Calculations with LDA, run in SIESTA 5.4.2, gave the volume per atom, minimum direct gap, Debye temperature and bulk modulus of 6 crystals that contain carbon, which are listed in the table. Volumes calculated with LDA are usually slightly smaller than measured, so the densities reported here were likely slightly high.

| crystal | volume per atom (Å³) | minimum direct gap (eV) | elastic Debye temperature (K) | bulk modulus (GPa) |
|---|---|---|---|---|
| GePbC2 (P-4m2) | 14.74 | 0.74 | 445 | 131.8 |
| Ga2CS (P3m1) | 15.62 | 1.47 | 463 | 98.5 |
| CuTeCN (P6_3mc) | 22.54 | 1.52 | 209 | 47.1 |
| SiC3 (P-4m2) | 7.90 | 1.76 | 1476 | 295.3 |
| KC (Immm) | 24.08 | 3.36 | 257 | 27.4 |
| CO2 (I-42d) | 7.37 | 7.90 | 1061 | 161.1 |

- SiC3 gave the highest Debye temperature of all the crystals listed (1476 K), and CuTeCN gave the lowest Debye temperature (209 K).
- On the whole, the bulk modulus was higher where the Debye temperature was higher, although the tendency was not strict.
- Against this tendency, Ga2CS had a higher Debye temperature than GePbC2 (463 K against 445 K) but a bulk modulus that was lower (98.5 GPa against 131.8 GPa).